Point defects in crystals that contain titanium: change in volume per atom, distance to the site's neighbours and maximum gap near the Fermi level

This memo covers 7 point defects in crystals that contain titanium. Their change in volume per atom, distance to the site's neighbours and maximum gap near the Fermi level were calculated with the unnamed plane-wave code using r2SCAN+D3(BJ)-ATM, and the results are tabulated below.

\begin{tabular}{lrrrrr}
\hline
crystal & crystal structure & defect & change in volume (\%) & mean distance to neighbours (Å) & max. gap near the Fermi level (eV) \\
\hline
HfTi3O8 & Immm & Sn-doped, cell of 36 atoms & 1.33 & 2.05 & 2.4 \\
Hf3TiO8 & P-43m & Nb-doped, cell of 48 atoms & 0.52 & 1.97 & 3.6 \\
TiO2 & P4\_2/mnm & F-doped, cell of 24 atoms & 1.17 & 2.14 & 2.4 \\
TiSn3O8 & C222 & 11.1\% Sb & 0.57 & 2.02 & 3.1 \\
SrTiO3 & cubic perovskite & Ge-doped, cell of 40 atoms & -1.00 & 1.91 & 2.3 \\
HfTi2Pt4Sb4 & I-42m & Zr-doped, cell of 44 atoms & 0.69 & 2.70 & 1.1 \\
TiS2 & CdI2 type & Hf-doped, cell of 27 atoms & 2.02 & 2.51 & 0.3 \\
\hline
\end{tabular}

A larger change in volume per atom tends to go with a larger distance to the site's neighbours, although not in every case. Compare Sn-doped HfTi3O8 with Zr-doped HfTi2Pt4Sb4: change in volume per atom 1.33 % against 0.69 %, distance to the site's neighbours 2.05 Å against 2.70 Å. Here the larger change in volume per atom comes with a smaller distance to the site's neighbours, contrary to the tendency.